**Crystals that contain calcium compared by volume per atom, elastic constant C44 and elastic constant C12**

The following table gives volume per atom, elastic constant C44 and elastic constant C12 for each of 6 crystals that contain calcium, as calculated at the PBE level in CP2K 2026.2.

| crystal | structure | volume per atom (Å³) | C44 (GPa) | C12 (GPa) |
|---|---|---|---|---|
| CaB6 | Pm-3m | 10.239 | 42 | 5.9 |
| CaPbF4 | R-3m | 16.201 | 35 | 53.8 |
| CaHfS3 | R32 | 23.709 | 32 | 56.2 |
| Ca3Se2S | P-6m2 | 25.960 | 26 | 30.3 |
| CsCaCl3 | cubic perovskite | 32.917 | 11 | 10.4 |
| BaCa2AsP | P4mm | 36.616 | 4 | 9.6 |

Of all entries, CaB6 shows the smallest volume per atom, 10.239 Å³, and BaCa2AsP the largest, 36.616 Å³. When the rows are arranged by volume per atom in ascending order, the elastic constant C44 column comes out in descending order, without a single exception.